**Calculated density of states near the Fermi level and volume per atom for crystals that contain germanium**

Listed below are 11 crystals that contain germanium together with their density of states near the Fermi level and volume per atom. The values come from MS-B86bl calculations performed in VASP. Of the quantities listed, the mean atomic mass is the one determined by the formula and not by the calculations.

\begin{tabular}{lrrrr}
\hline
crystal & structure & DOS within 0.2 eV of the Fermi level (states/eV per atom) & volume per atom (Å³) & mean atomic mass (u) \\
\hline
TaNiGe & P6\_3mc & 0.47 & 14.2 & 104.09 \\
NbNiGe & P6\_3mc & 0.57 & 14.3 & 74.74 \\
HfNiGe & P6\_3mc & 0.24 & 15.3 & 103.27 \\
ZrNiGe & P6\_3mc & 0.26 & 15.8 & 74.18 \\
TiGe & Cmcm & 0.45 & 16.1 & 60.25 \\
TaGe & Cmcm & 0.57 & 16.5 & 126.79 \\
PtGe2 & Pnnm & 0.35 & 17.5 & 113.45 \\
Zn2Ge & antifluorite & 0.21 & 17.9 & 67.80 \\
HfGe & Cmcm & 0.30 & 17.9 & 125.56 \\
YGe & Cmcm & 0.48 & 22.7 & 80.77 \\
GeBi2Te2Se2 & R-3m & 0.42 & 27.9 & 129.10 \\
\hline
\end{tabular}

No clear relation between the density of states near the Fermi level and the mean atomic mass is apparent in this table.